**Point defects in crystals that contain palladium: maximum shift of a host atom and outward shift of the neighbours**

The maximum shift of a host atom and outward shift of the neighbours in this table were calculated for 8 point defects in crystals that contain palladium with EAM. The calculations were run in LAMMPS.

```
crystal  crystal structure                                                                   defect  max. shift of a host atom (Å)  mean outward shift of neighbours (Å)
PdPt                P4/mmm                                             Pt vacancy, cell of 31 atoms                          0.081                                 -0.05
AuPd                  R-3m  Au vacancy, +0.75% biaxial strain in the (0001) plane, cell of 31 atoms                          0.047                                 -0.04
Ag3Pd           Cu3Au type                                             Ag vacancy, cell of 31 atoms                          0.067                                 -0.04
Fe2PdPt             I4/mmm                                             Pt vacancy, cell of 31 atoms                          0.077                                 -0.04
CoPd                  R-3m                                             Co vacancy, cell of 31 atoms                          0.054                                 -0.01
Pd3Pt           Cu3Au type                                      Pt-on-Pd antisite, cell of 32 atoms                          0.019                                 -0.01
FeNi2Pd             P4/mmm                                      Ni-on-Fe antisite, cell of 32 atoms                          0.009                                  0.00
Ni2PdPt               Pmmm                                      Pd-on-Pt antisite, cell of 32 atoms                          0.019                                  0.01
```

Taken as a whole, the table shows a tendency for the maximum shift of a host atom to be smaller in crystals whose outward shift of the neighbours is larger. The Co vacancy in CoPd goes against this trend. Its outward shift of the neighbours is larger than that of the Au vacancy in AuPd, -0.01 Å against -0.04 Å. Yet its maximum shift of a host atom is larger, 0.054 Å against 0.047 Å. The Pd-on-Pt antisite in Ni2PdPt shows the largest outward shift of the neighbours in the table (0.01 Å), while the smallest belongs to the Pt vacancy in PdPt (-0.05 Å).